**Worked example: band gap, electron affinity, surface energy and ionisation energy of films that contain germanium**

In this exercise we work with 8 films that contain germanium, whose band gap, electron affinity, surface energy and ionisation energy were computed at the PBEsol level in VASP.

```
crystal	crystal structure	film	band gap (eV)	electron affinity (eV)	surface energy (J/m²)	ionisation energy (eV)
HfGeO4(001)	I4_1/a	7.9 Å	3.54	4.06	1.2	7.6
Ca2Ge3O8(110)	C2/m	15.4 Å	3.00	3.65	1.0	6.7
ZnGeN2(010)	Pna2_1	12.8 Å	1.65	4.39	1.8	6.0
GeSn2Te2S(11-20)	P3m1	4.2 Å	0.99	3.80	0.2	4.8
Ge2SnSe3(010)	Cm	8.0 Å	0.75	4.03	0.3	4.8
Ge2SeS(010)	Cm	5.8 Å	0.53	4.21	0.4	4.7
SiGe5C6(10-10)	P31m	9.5 Å	0.36	4.23	1.1	4.6
Zn2GeSnAs4(100)	I-4	8.6 Å	0.23	4.68	0.8	4.9
```

At the top of the range stands HfGeO4(001), with a band gap of 3.54 eV. At the bottom stands Zn2GeSnAs4(100), with 0.23 eV. As a rule, though not without exceptions, a larger band gap goes together with a higher ionisation energy in this table. Against the tendency, Ge2SeS(010) combines a larger band gap than Zn2GeSnAs4(100) (0.53 eV against 0.23 eV) with an ionisation energy that is lower (4.7 eV against 4.9 eV). If only the 3 crystals that contain tin are taken, the mean band gap is 0.66 eV. Without them it is 1.82 eV.